# A table of change in volume per atom, distance to the site's neighbours and maximum gap near the Fermi level for point defects in crystals that contain indium

For this table we took 8 point defects in crystals that contain indium and ran PBEsol calculations in Quantum ESPRESSO 7.5 to get their change in volume per atom, distance to the site's neighbours and maximum gap near the Fermi level.

| crystal | crystal structure | defect | change in volume (%) | mean distance to neighbours (Å) | max. gap near the Fermi level (eV) |
|---|---|---|---|---|---|
| Y2Sc5InN8 | Cmmm | 25% Zr | -1.610 | 2.21 | 0.42 |
| Sc4Ga2InN7 | I4mm | 14.3% O | 1.029 | 2.31 | 0.58 |
| In2CdO4 | spinel | Sb-doped, cell of 28 atoms | 1.993 | 2.19 | 0.67 |
| AlInAsP | Pmm2 | Zn-doped, cell of 24 atoms | -0.358 | 2.39 | 0.70 |
| Sc2AlIn2N5 | R3m | Cd-doped, cell of 40 atoms | 2.049 | 2.30 | 0.73 |
| In2O3 | R-3c | 12.5% Cd | 0.968 | 2.27 | 0.92 |
| AlGaIn2P4 | P-4m2 | Hg-doped, cell of 32 atoms | 1.059 | 2.52 | 1.00 |
| AlInP2 | R3m | 14.3% Sn | 2.046 | 2.62 | 1.07 |

Crystals whose distance to the site's neighbours was larger usually had a maximum gap near the Fermi level that was larger as well, with some exceptions. An exception we marked was Sc4Ga2InN7 with 14.3% O. Its distance to the site's neighbours of 2.31 Å was larger than the 2.27 Å of In2O3 with 12.5% Cd, but its maximum gap near the Fermi level of 0.58 eV came out smaller than the 0.92 eV of In2O3 with 12.5% Cd. We grouped together the 3 crystals that contain phosphorus. Their distance to the site's neighbours averaged 2.51 Å, while the other crystals averaged 2.26 Å.